## Results for crystals of three elements: band gap and volume per atom

This memo covers 11 crystals of three elements. For each, band gap and volume per atom were calculated with SCAN, using VASP 6.6.1.

| crystal | band gap (eV) | volume per atom (Å³) |
|---|---|---|
| NaGaTe2 (I-42d) | 1.8 | 33.56 |
| Sr4TeS3 (Pm-3m) | 2.6 | 30.25 |
| AlTlBi2 (P4/mmm) | 0.0 | 28.33 |
| ScAuGe (half-Heusler) | 0.5 | 19.80 |
| Sr3PbO4 (Pm-3m) | 1.7 | 17.25 |
| Rb2PtF6 (P-3m1) | 3.3 | 15.91 |
| Sr2SO5 (C2/m) | 3.4 | 15.24 |
| GaB3P4 (P-43m) | 0.7 | 13.56 |
| CaWO4 (I4_1/a) | 4.5 | 12.89 |
| AlGaCo2 (Heusler) | 0.0 | 11.19 |
| MgSiN2 (P3m1) | 2.2 | 10.76 |

The volume per atom ranges from 10.76 Å³ for MgSiN2 to 33.56 Å³ for NaGaTe2. There is no clear trend between the volume per atom and the band gap here.